### Minimum direct gap and mean nearest-neighbour distance of single layers from calculation

Below are the calculated minimum direct gap and mean nearest-neighbour distance of 13 single layers. All values come from r2SCAN+SOC calculations in the unnamed code.

| crystal | minimum direct gap (eV) | mean nearest-neighbour distance (Å) |
|---|---|---|
| WMoO6 | 2.637 | 1.7668 |
| MoTeO6 | 0.477 | 1.8115 |
| Sn2PNCl2 | 0.963 | 2.2284 |
| PtS2 | 2.093 | 2.3897 |
| WMoS4 | 1.660 | 2.4039 |
| TiS2 | 0.609 | 2.4237 |
| Sn2SbPCl2 | 1.042 | 2.4367 |
| Sn2BiPCl2 | 0.542 | 2.4518 |
| TiSn3SeS7 | 0.779 | 2.5022 |
| GaInSe2 | 1.959 | 2.5614 |
| HfSeS | 1.270 | 2.6066 |
| GaInTe2 | 1.483 | 2.6928 |
| WMoTe4 | 0.916 | 2.7263 |

In this table, the minimum direct gap and the mean nearest-neighbour distance show no clear relation.